Crystals of space group F-43m that contain sulfur: formation energy, volume per atom and density

This file covers 7 crystals of space group F-43m that contain sulfur. Their formation energy, volume per atom and density are results of calculations with PET-MAD-S 1.6 in UPET, not measured values. Unlike the other columns, the mean atomic mass is obtained from the formula alone.

```
crystal    mean atomic mass (u)  formation energy (eV/atom)  volume per atom (Å³)  density (g/cm³)
In5AgS8                      67                      -0.749                 22.96            4.847
PtTeS                       118                      -0.448                 25.04            7.842
MgIn4HgS8                    67                      -0.870                 22.90            4.872
TaTeS                       114                      -0.803                 24.63            7.653
ReTeS                       115                      -0.464                 21.32            8.981
In5AuS8                      73                      -0.702                 22.80            5.346
In5CuS8                      64                      -0.764                 22.01            4.818
```

Values of the density lie between 4.818 g/cm³, for In5CuS8, and 8.981 g/cm³, for ReTeS. The mean atomic mass and the density broadly increase together: where the mean atomic mass is higher, the density is usually higher. One case that departs from this is PtTeS, whose mean atomic mass of 118 u exceeds the 115 u of ReTeS, while its density of 7.842 g/cm³ is lower than the 8.981 g/cm³ of ReTeS. The atoms of PtTeS take up more room than those of ReTeS (25.04 Å³ against 21.32 Å³ per atom). This is the reason PtTeS is the less dense of the two, even though its atoms are heavier. The mean density is 4.971 g/cm³ for the 4 crystals that contain indium and 8.159 g/cm³ for the rest of the table.